We calculated the density and volume per atom of 11 crystals of space group P-3m1 with PBE, using the unnamed code, and collected the results in this table. The mean atomic mass is taken from the formula rather than from the calculations.

```
crystal   mean atomic mass (u)  density (g/cm³)  volume per atom (Å³)
Li3P2                       17            1.744                  15.8
SrO2                        40            4.586                  14.4
Sr2BN                       50            3.792                  21.9
Mg5Te2                      54            3.241                  27.6
Sb2C3                       56            6.506                  14.3
Cs2B3                       60            4.611                  21.5
Nb2As3                      82            7.117                  19.2
MgNiTe2                     85            6.215                  22.6
SiSn2                       89            4.782                  30.7
Sn2Sb3Te                   122            5.536                  36.5
W2I3                       150            9.410                  26.4
```

Among these, Sn2Sb3Te has the largest volume per atom (36.5 Å³) and Sb2C3 has the smallest volume per atom (14.3 Å³). The volume per atom and the mean atomic mass mostly move together, so a larger volume per atom usually means a higher mean atomic mass. Mg5Te2 doesn't follow this tendency: its volume per atom is larger than that of Nb2As3 (27.6 Å³ against 19.2 Å³), yet its mean atomic mass is lower (54 u against 82 u). A further case is Li3P2 compared with Sb2C3. With 15.8 Å³ against 14.3 Å³, the volume per atom of Li3P2 is larger, yet its mean atomic mass is lower: 17 u for Li3P2 and 56 u for Sb2C3. For the 3 crystals that contain tellurium, the mean volume per atom comes to 28.9 Å³. The remaining crystals average 20.5 Å³.